### Crystals of space group P4/nmm: volume per atom, formation energy and density

We used SIESTA 5.4.2 with LDA to calculate the volume per atom, formation energy and density of 10 crystals of space group P4/nmm. The table shows what came out. We did not need any calculation for the mean atomic mass, because it comes straight from the formula.

| crystal | volume per atom (Å³) | formation energy (eV/atom) | mean atomic mass (u) | density (g/cm³) |
|---|---|---|---|---|
| MgO | 15.1 | −2.5512 | 20.15 | 2.223 |
| WS3 | 27.1 | −0.2071 | 70.00 | 4.295 |
| Sb2PClO | 19.9 | −0.7757 | 65.19 | 5.429 |
| ZnSnO2 | 16.2 | −1.3875 | 54.02 | 5.552 |
| AlCu | 12.7 | −0.1611 | 45.26 | 5.904 |
| SnPbTeSe | 29.5 | −0.4418 | 133.12 | 7.489 |
| ZrInN2 | 12.1 | −1.2194 | 58.51 | 8.025 |
| HfSiS | 15.8 | −1.4438 | 79.55 | 8.363 |
| TaMo | 16.0 | −0.1444 | 138.45 | 14.338 |
| TaPd | 15.7 | −0.3851 | 143.69 | 15.213 |

Most of the time, the crystals whose density is higher are also the ones whose mean atomic mass is higher. This does not hold for AlCu and WS3, though: the density of AlCu is higher (5.904 g/cm³ compared with 4.295 g/cm³), yet its mean atomic mass is lower than that of WS3 (45.26 u compared with 70.00 u). The lower density of WS3 comes from the extra space its atoms need. Its volume per atom is 27.1 Å³, while that of AlCu is 12.7 Å³. This outweighs the heavier atoms of WS3.